Calculated band gap and electron affinity of films that contain selenium

Table 1 lists the band gap and electron affinity of 16 films that contain selenium, calculated at the r2SCAN level with VASP 6.6.1.

\begin{tabular}{lrrrr}
\hline
crystal & crystal structure & film & band gap (eV) & electron affinity (eV) \\
\hline
IrSnSe(100) & P2\_1/c & 11.8 Å & 0.3 & 4.0 \\
AgSbSe(010) & Pnma & 4.3 Å & 0.5 & 4.6 \\
Sn2TeSe(11-20) & R-3m & 8.7 Å & 0.9 & 3.8 \\
Pb3TeSe2(010) & C2/c & 13.2 Å & 1.0 & 3.9 \\
SnPb2Se3(11-20) & P-3m1 & 8.6 Å & 1.1 & 3.5 \\
HfSe2(001) & P2\_1/c & 9.9 Å & 1.3 & 4.2 \\
Tl3AsSe3(11-20) & R3m & 14.7 Å & 1.3 & 3.5 \\
MgHgSe2(11-20) & R3m & 8.6 Å & 1.8 & 4.3 \\
ZnCdSeS(11-20) & R3m & 8.0 Å & 2.1 & 4.0 \\
Cd2SeS(100) & Pmn2\_1 & 4.3 Å & 2.4 & 3.7 \\
MgSe(001) & rock salt & 13.6 Å & 2.5 & 3.1 \\
Zn2CdSeS2(11-20) & P3m1 & 3.9 Å & 2.9 & 3.4 \\
Zn5Te4Se(11-20) & R3m & 4.2 Å & 2.9 & 2.8 \\
Sr2SeS(110) & P4/mmm & 9.3 Å & 2.9 & 1.8 \\
Zn2SeS(11-20) & P3m1 & 7.8 Å & 2.9 & 3.3 \\
MgZn4SeS4(11-20) & R3m & 5.8 Å & 3.0 & 3.2 \\
\hline
\end{tabular}

A larger electron affinity mostly goes together with a smaller band gap. One departure from this trend involves MgHgSe2(11-20) and Sn2TeSe(11-20): although the electron affinity of MgHgSe2(11-20) is larger (4.3 eV versus 3.8 eV), its band gap, 1.8 eV, is larger than that of Sn2TeSe(11-20), 0.9 eV. Likewise, ZnCdSeS(11-20) shows a larger electron affinity than SnPb2Se3(11-20) (4.0 eV and 3.5 eV, respectively) but a band gap that is larger (2.1 eV against 1.1 eV). AgSbSe(010) shows the largest electron affinity in the set, 4.6 eV, and Sr2SeS(110) the smallest, 1.8 eV.